Table of defect formation energy and maximum shift of a host atom for point defects in crystals that contain calcium

Consider 18 point defects in crystals that contain calcium. For each of them, defect formation energy and maximum shift of a host atom were calculated with SevenNet-0, using SevenNet, and the results are collected in the table.

```
crystal,crystal structure,defect,defect formation energy (eV),max. shift of a host atom (Å)
Ca6SiBiN2,Fm-3m,"Bi-on-Si antisite, cell of 40 atoms",-1.5,0.052
Rb2Ca2SbAs,P4mm,"As-on-Sb antisite, +1.5% biaxial strain in the (001) plane, cell of 24 atoms",-0.1,0.149
Ca2In8Ag,P4/mmm,"Ca vacancy, cell of 32 atoms",1.6,0.127
Ca4Te3Se,Pm-3m,"Se vacancy, cell of 31 atoms",2.6,0.305
BaCaTi2O6,Amm2,"Ti vacancy, cell of 29 atoms",11.6,1.523
CaZrNb2O8,C2,"Nb vacancy (site 1 of 2), cell of 23 atoms",12.2,0.595
Ca2BrN,R-3m,"Br interstitial, +2.25% biaxial strain in the (0001) plane, cell of 29 atoms",1.9,0.717
CaMgHf2P4,P4/mmm,"Ca interstitial, cell of 33 atoms",1.3,2.192
Ca6MnN5,P6_3/mcm,"Ca interstitial, cell of 25 atoms",1.6,2.039
Ca3PbF8,Pm-3m,"F vacancy, cell of 23 atoms",5.2,0.295
CaMg2Bi2,P-3m1,"Mg-on-Ca antisite, cell of 30 atoms",1.7,0.048
CaH2,Pnma,"F interstitial, cell of 25 atoms",-3.8,2.585
CaAg,Cmcm,"Ca interstitial, cell of 25 atoms",1.7,2.777
SrCa3,Cu3Au type,"C interstitial, cell of 33 atoms",0.5,0.275
CaSi2,R-3m,"Si vacancy, cell of 47 atoms",1.9,0.122
CaTiO3,cubic perovskite,"O vacancy, cell of 39 atoms",4.7,0.265
CaSeO4,I4_1/a,"O vacancy, cell of 23 atoms",0.8,0.239
CaFe2AsP,I4mm,"Fe vacancy, cell of 24 atoms",1.0,0.061
```

At the top of the range stands the Nb vacancy in CaZrNb2O8, with a defect formation energy of 12.2 eV. At the bottom stands the F interstitial in CaH2, with −3.8 eV. If the crystals are sorted by defect formation energy, the maximum shift of a host atom column does not follow in any clear way. If only the 4 crystals that contain oxygen are taken, the mean defect formation energy is 7.3 eV. Without them it is 1.1 eV.

All defects here are neutral. Their energies refer to atoms exchanged with the pure elements.